## Computed defect formation energy and gap between filled and empty levels of point defects in crystals that contain sulfur

The table holds calculated defect formation energy and gap between filled and empty levels. It covers 7 point defects in crystals that contain sulfur. The method is PBE, and the program is Quantum ESPRESSO.

| crystal | crystal structure | defect | defect formation energy (eV) | gap between filled and empty levels (eV) |
|---|---|---|---|---|
| Zn4S3O | P-43m | H interstitial, cell of 33 atoms | 0.812 | 0.00 |
| Cd2HgSeS2 | P3m1 | Hg-on-Cd antisite (next to 4 S), cell of 24 atoms | 1.008 | 0.00 |
| SnS2 | Fd-3m | S vacancy, cell of 23 atoms | 1.319 | 0.49 |
| CsLiH4SO5 | Cm | H vacancy (site 2 of 3), cell of 23 atoms | 2.683 | 0.30 |
| CdPb5TeS5 | Cm | Pb vacancy (site 3 of 5), cell of 23 atoms | 2.748 | 0.00 |
| LiTi2SbS6 | R3 | Li-on-Ti antisite (site 2 of 2), cell of 30 atoms | 3.359 | 0.00 |
| Mg2SeS | R3m | Mg vacancy (next to 3 S and 1 Se), cell of 31 atoms | 5.580 | 0.09 |

No clear trend links defect formation energy and gap between filled and empty levels in these data. The defect formation energy ranges from 0.812 eV for the H interstitial in Zn4S3O to 5.580 eV for the Mg vacancy in Mg2SeS.

The defects here are neutral. Atoms are exchanged with the pure elements in computing their energies.